### Band gap, electron affinity and ionisation energy of films with (110) faces

Using GPAW 26.7.0 with PBE+D3, the band gap, electron affinity and ionisation energy were calculated for 9 films with (110) faces. The table shows the results. Before these calculations, the structures had been relaxed with another method, PBE.

| crystal | crystal structure | film | band gap (eV) | electron affinity (eV) | ionisation energy (eV) |
|---|---|---|---|---|---|
| InCuSe2(110) | I-42d | 8.3 Å | 0.6 | 4.176 | 4.80 |
| InAs(110) | zinc blende | 13.1 Å | 0.5 | 4.209 | 4.75 |
| MgO(110) | rock salt | 6.0 Å | 2.0 | 2.762 | 4.74 |
| SnS2(110) | I-42d | 6.5 Å | 1.7 | 4.541 | 6.24 |
| GaSb(110) | zinc blende | 8.8 Å | 0.5 | 4.020 | 4.56 |
| Ga5Sb2As3(110) | – | 10 Å, Sb at the surface | 0.4 | 4.098 | 4.48 |
| CdTe(110) | zinc blende | 14.0 Å | 1.2 | 4.141 | 5.29 |
| GaP(110) | zinc blende | 9.7 Å | 1.1 | 4.300 | 5.36 |
| CsKTe3(110) | Cmc2_1 | 13.9 Å | 0.7 | 3.639 | 4.31 |

On the whole, the electron affinity is larger where the ionisation energy is higher. MgO(110) goes against this tendency. Its ionisation energy is higher than that of Ga5Sb2As3(110) (4.74 eV against 4.48 eV), yet its electron affinity, 2.762 eV, is smaller than the 4.098 eV of Ga5Sb2As3(110). The electron affinity ranges from 2.762 eV for MgO(110) to 4.541 eV for SnS2(110).